The values in the table are computed ones: the density of states near the Fermi level and Fermi velocity of 10 crystals that contain zirconium, from WC runs in FLEUR. We did not relax the structures with the same method. They had been relaxed with PBE before these calculations. Unlike the other columns, the mean atomic mass needs no calculation. It follows from the formula.

| crystal | structure | mean atomic mass (u) | DOS within 0.2 eV of the Fermi level (states/eV per atom) | mean Fermi velocity (×10⁵ m/s) |
|---|---|---|---|---|
| ZrWGe2 | P-6m2 | 105.08 | 0.9 | 3.6 |
| ZrNiGe2 | Immm | 73.79 | 0.6 | 4.2 |
| Zr2CN | P4/mmm | 52.12 | 0.3 | 7.9 |
| ZrWGe2 | Immm | 105.08 | 0.5 | 5.8 |
| ZrAg | P4/nmm | 99.55 | 0.6 | 4.8 |
| ZrTaGe2 | Immm | 104.36 | 0.5 | 5.9 |
| ZrHfCN | R3m | 73.93 | 0.2 | 8.3 |
| ZrN | rock salt | 52.62 | 0.3 | 10.1 |
| ZrHfGe2 | Immm | 103.74 | 0.4 | 5.0 |
| ZrNbGe2 | Immm | 82.35 | 0.5 | 5.7 |

The Fermi velocity spans the range from 3.6 ×10⁵ m/s for ZrWGe2 (P-6m2) to 10.1 ×10⁵ m/s for ZrN. The density of states near the Fermi level and the Fermi velocity broadly run against each other here. Where the density of states near the Fermi level is higher, the Fermi velocity is mostly lower. Compare ZrWGe2 (Immm) with ZrHfGe2. Although ZrWGe2 (Immm) has a higher density of states near the Fermi level (0.5 states/eV per atom versus 0.4 states/eV per atom), its Fermi velocity is higher (5.8 ×10⁵ m/s versus 5.0 ×10⁵ m/s). Averaged over the 3 crystals that contain nitrogen, the Fermi velocity is 8.8 ×10⁵ m/s. For the remaining crystals the average is 5.0 ×10⁵ m/s.